## Calculated mean nearest-neighbour distance and density for crystals that contain aluminium

We calculated mean nearest-neighbour distance and density for 8 crystals that contain aluminium. The method was PET-OMat-S and the program was UPET 0.3.1. The results are collected in the table below. Keep in mind that the mean atomic mass is fixed by the formula. It is not an outcome of the calculations.

| crystal | mean atomic mass (u) | mean nearest-neighbour distance (Å) | density (g/cm³) |
|---|---|---|---|
| YAl4InN6 (Cm) | 33.0 | 1.95 | 4.42 |
| Al3GaAs2P2 (P-4m2) | 45.3 | 2.42 | 3.39 |
| Al6CuIr (P-6m2) | 52.2 | 2.52 | 5.53 |
| Al2NiRh (P3m1) | 53.9 | 2.46 | 6.46 |
| Al3AgAs2Te2 (P-4m2) | 74.2 | 2.58 | 4.52 |
| AlW (WC type) | 105.4 | 2.77 | 11.16 |
| KEuAl2Au2 (Cm) | 106.5 | 2.80 | 7.26 |
| MnAl2RePb2 (P-4m2) | 118.3 | 2.69 | 9.88 |

Sorting the rows by mean nearest-neighbour distance reveals a pattern. Crystals whose mean nearest-neighbour distance is larger tend to have a mean atomic mass that is higher, though not in every case. The tendency does not hold everywhere. Take Al6CuIr and Al2NiRh. The mean nearest-neighbour distance of Al6CuIr is 2.52 Å and that of Al2NiRh is 2.46 Å, so Al6CuIr has the larger mean nearest-neighbour distance. Even so, the mean atomic mass of Al6CuIr is lower than that of Al2NiRh, 52.2 u compared with 53.9 u. For the mean nearest-neighbour distance, the two ends of the range are KEuAl2Au2 and YAl4InN6. KEuAl2Au2 sits at the top with 2.80 Å, and YAl4InN6 sits at the bottom with 1.95 Å.